# Values of band gap and volume per atom for crystals of space group Cm that contain phosphorus

For 6 crystals of space group Cm that contain phosphorus, the table gives the band gap and volume per atom as calculated with r2SCAN in VASP. The column of mean atomic mass is derived from the formula rather than calculated.

| crystal | band gap (eV) | mean atomic mass (u) | volume per atom (Å³) |
|---|---|---|---|
| Ga5As4P | 1.2 | 68 | 22.22 |
| Al5As4P | 1.8 | 47 | 22.36 |
| Ga7SbAs7P | 0.2 | 73 | 23.21 |
| Ta3NbAs2P2 | 0.0 | 106 | 16.61 |
| In3AsPN | 0.0 | 77 | 22.65 |
| In5As4P | 0.3 | 90 | 27.92 |

A higher mean atomic mass mostly goes with a smaller band gap. A counterexample is In5As4P, whose mean atomic mass of 90 u is higher than the 73 u of Ga7SbAs7P, while its band gap, 0.3 eV, is larger than the 0.2 eV found for Ga7SbAs7P. The series Al5As4P 1.8 eV, Ga5As4P 1.2 eV, In5As4P 0.3 eV changes one element down a group, and the band gap decreases at each step.